### Overview of the calculated mean nearest-neighbour distance and surface energy of films that contain palladium

Calculations with PBEsol in Quantum ESPRESSO were carried out for 7 films that contain palladium. The resulting mean nearest-neighbour distance and surface energy are summarized in the table.

```
crystal        crystal structure   film  mean nearest-neighbour distance (Å)  surface energy (J/m²)
PdSeS(010)                P2_1/c  8.6 Å                                 2.26                    0.6
CoPd(10-10)                 R-3m  6.1 Å                                 2.45                    2.0
CaPd2Si2(100)             I4/mmm  6.2 Å                                 2.51                    1.3
Pd2RhIr(010)                C2/m  4.1 Å                                 2.58                    2.5
ZrPdSn(110)         half-Heusler  4.5 Å                                 2.62                    1.7
PdPtTe4(010)              P2_1/c  9.9 Å                                 2.68                    0.4
Sr2AlPd2(100)               Fdd2  7.7 Å                                 2.71                    1.0
```

Values of the surface energy range from 0.4 J/m² for PdPtTe4(010) to 2.5 J/m² for Pd2RhIr(010). Within this set, the surface energy cannot be inferred from the mean nearest-neighbour distance, as no clear trend connects the two.